Calculations with r2SCAN in VASP give the density, formation energy and band gap of 12 crystals that contain scandium. The table collects the results.

\begin{tabular}{lrrrr}
\hline
crystal & structure & density (g/cm³) & formation energy (eV/atom) & band gap (eV) \\
\hline
Y3ScB8 & P6/mmm & 4.73 & -0.69 & 0.00 \\
Sc2AlGaN4 & P3m1 & 3.98 & -1.47 & 3.14 \\
YSc2N3 & P4/mmm & 4.84 & -2.08 & 0.37 \\
LuScTi2O7 & C2/c & 4.70 & -3.61 & 4.06 \\
ScPt3B & Pm-3m & 14.04 & -0.68 & 0.00 \\
Sc2TaNbO8 & Pnc2 & 5.87 & -3.37 & 3.42 \\
Sc4GeSnTe8 & C222 & 5.47 & -0.97 & 0.46 \\
ScPbBiTe4 & I-4m2 & 6.62 & -0.61 & 0.00 \\
NaScW2O8 & I-4 & 6.68 & -2.64 & 3.67 \\
Y3Sc3FeP2 & Amm2 & 4.53 & -0.72 & 0.00 \\
Sc4CuAu3 & Im-3m & 9.17 & -0.73 & 0.00 \\
LaScNb2O8 & I-4 & 5.51 & -3.38 & 3.93 \\
\hline
\end{tabular}

On the whole, the band gap is smaller where the formation energy is higher. This is a tendency, not a law. Not every pair follows this. Sc2AlGaN4 has a formation energy of −1.47 eV/atom, and YSc2N3 one of −2.08 eV/atom. The band gap of Sc2AlGaN4 is larger, however, at 3.14 eV compared with 0.37 eV. At the top of the range lies ScPbBiTe4, with a formation energy of −0.61 eV/atom. At the bottom lies LuScTi2O7, with −3.61 eV/atom. On average, the formation energy is −3.25 eV/atom for the 4 crystals that contain oxygen, and −0.99 eV/atom for the rest.